A table of shear modulus, density and volume per atom for crystals of space group C2/m

Each row is one of 13 crystals of space group C2/m, with its shear modulus, density and volume per atom as calculated with PET-MAD-S 1.6 in UPET 0.3.1.

```
crystal     shear modulus (GPa)  density (g/cm³)  volume per atom (Å³)
Cs4RbF5                   11.58            4.514                  26.2
HfW2SnTe8                 15.65            7.703                  30.3
Cd6Te3Se2S                27.05            6.901                  25.0
Ge6TeSe5                  31.26            5.585                  23.7
Ge3SnS4                   31.29            4.492                  21.5
Mg2ZnC3N6                 42.16            3.008                  10.8
NbW2Mo3                   94.35           12.815                  16.2
ZrTa3C2                  106.29           12.614                  14.4
Zr4HfTa2N7               110.38           10.217                  11.6
Sc4InN5                  140.06            5.238                  11.6
YSc4AlN6                 143.70            4.598                  11.4
TiNbCN                   152.49            6.582                  10.5
Hf4Ta3C7                 157.32           13.465                  11.8
```

Nothing in the table has a shear modulus above that of Hf4Ta3C7, 157.32 GPa, or below that of Cs4RbF5, 11.58 GPa. There's a trend here: go to a larger volume per atom and the shear modulus tends to be lower.

Not every pair fits. With 11.8 Å³, Hf4Ta3C7 has a larger volume per atom than Mg2ZnC3N6 (10.8 Å³), and still its shear modulus of 157.32 GPa is higher than that of Mg2ZnC3N6, 42.16 GPa. On average, the 3 crystals that contain tellurium come to a shear modulus of 24.65 GPa, while the remaining crystals average 98.96 GPa.